This table covers 12 crystals of space group Cmc2_1. The columns give band gap and formation energy, calculated with PBEsol using VASP 6.6.1. The mean atomic mass is not a result of the calculations. It follows from the formula.

| crystal | mean atomic mass (u) | band gap (eV) | formation energy (eV/atom) |
|---|---|---|---|
| MoCS | 46.7 | 0.00 | 0.21 |
| VMo2N3 | 47.5 | 0.00 | -0.86 |
| Li2FeSe3 | 51.1 | 0.00 | -0.57 |
| Zr2TaCo2Si3 | 70.7 | 0.00 | -0.87 |
| Li2La2Si2Pb | 79.3 | 0.00 | -0.53 |
| BaSr2Sb2 | 111.2 | 0.27 | -1.00 |
| MgZn2TeSe2 | 73.4 | 1.05 | -0.74 |
| LaSbO4 | 54.1 | 2.27 | -2.46 |
| Mg2ZnSe2S | 50.7 | 2.36 | -1.08 |
| Sc2SiO5 | 24.7 | 3.91 | -3.24 |
| Sc2ZrO5 | 32.6 | 4.38 | -3.61 |
| BaZnF4 | 46.5 | 4.54 | -3.13 |

On the whole, the band gap drops as the formation energy rises. The tendency does not hold for MgZn2TeSe2 and Zr2TaCo2Si3. MgZn2TeSe2 has a higher formation energy (-0.74 eV/atom vs. -0.87 eV/atom). Its band gap is nonetheless larger (1.05 eV vs. 0.00 eV). Averaged over the 3 crystals that contain oxygen, the band gap is 3.52 eV. The remaining crystals give 0.91 eV.

With PBEsol, calculated band gaps tend to be smaller than measured ones. Some of these crystals exist only on paper. Calculations like these cannot show which of them can be made.